## Calculated mean nearest-neighbour distance, surface energy and minimum direct gap of films that contain oxygen

This exercise uses 6 films that contain oxygen. Their mean nearest-neighbour distance, surface energy and minimum direct gap come from calculations with vdW-DF-C09 in SIESTA.

```
crystal       crystal structure    film  mean nearest-neighbour distance (Å)  surface energy (J/m²)  minimum direct gap (eV)
NaClO3(001)              P2_1/m  18.7 Å                               1.7222                  0.350                      4.6
LaTaO4(010)                P2/c   5.7 Å                               1.9710                  0.900                      4.2
MgZnO2(110)              P4/mmm   4.3 Å                               2.1172                  1.234                      2.7
Lu2O3(10-11)              P-3m1   8.1 Å                               2.1956                  1.342                      3.5
LaYO3(010)               P2_1/m   7.5 Å                               2.2279                  1.478                      3.5
LaCuSeO(100)             P4/nmm   4.0 Å                               2.3708                  1.028                      1.5
```

Crystals with a larger mean nearest-neighbour distance mostly have a higher surface energy as well. Not every pair follows the trend. Take LaCuSeO(100) and Lu2O3(10-11), with a mean nearest-neighbour distance of 2.3708 Å and 2.1956 Å. The surface energy values are 1.028 J/m² and 1.342 J/m². So the surface energy of LaCuSeO(100) is lower, against the trend. The surface energy ranges from 0.350 J/m² for NaClO3(001) to 1.478 J/m² for LaYO3(010).